**Calculated Debye temperature and minimum optical phonon frequency for crystals that contain silicon**

Below you will find 13 crystals that contain silicon, each with its Debye temperature and minimum optical phonon frequency as calculated in UPET with PET-MAD-S 1.6.

| crystal | elastic Debye temperature (K) | min. optical phonon at Γ (cm⁻¹) |
|---|---|---|
| Zr4WSi5 (R-3m) | 306.7 | 79.80 |
| ZrPdSi2 (Pmc2_1) | 373.8 | 29.49 |
| Hf5SiN8 (R-3m) | 443.8 | 57.34 |
| Hf4SiC3 (P6_3/mmc) | 445.4 | 38.33 |
| Si11Pb (Cm) | 453.0 | 59.27 |
| Si12Ge3Sn (R3m) | 459.1 | 41.17 |
| Si8Ge7C (C2) | 471.3 | 101.50 |
| ZrRuSi2 (Pmc2_1) | 472.6 | 78.33 |
| ZrTi2WSi8 (Amm2) | 524.3 | 110.64 |
| Si3Pb3N8 (R-3m) | 540.5 | 41.24 |
| WMoSi2Ge2 (Amm2) | 546.8 | 155.39 |
| TiW2Si5Ge (I4mm) | 560.3 | 106.22 |
| TiNbSi4 (P2_1/m) | 594.1 | 148.52 |

The minimum optical phonon frequency is highest for WMoSi2Ge2 (155.39 cm⁻¹) and lowest for ZrPdSi2 (29.49 cm⁻¹). On the whole, the Debye temperature goes up with the minimum optical phonon frequency: where the minimum optical phonon frequency is higher, the Debye temperature is mostly higher too. The tendency does not hold for Zr4WSi5 and Si12Ge3Sn. Although Zr4WSi5 has a higher minimum optical phonon frequency (79.80 cm⁻¹ against 41.17 cm⁻¹), its Debye temperature (306.7 K) is lower than that of Si12Ge3Sn (459.1 K). Another pair that does not fit is Si8Ge7C and Si3Pb3N8. Although Si8Ge7C has the higher minimum optical phonon frequency, at 101.50 cm⁻¹ versus 41.24 cm⁻¹, its Debye temperature is lower: 471.3 K against 540.5 K for Si3Pb3N8. Although Zr4WSi5 and ZrRuSi2 hardly differ in minimum optical phonon frequency (79.80 cm⁻¹, 78.33 cm⁻¹), they differ clearly in Debye temperature (306.7 K, 472.6 K). Among the 3 crystals that contain titanium, the minimum optical phonon frequency averages 121.79 cm⁻¹, while the other crystals average 68.19 cm⁻¹.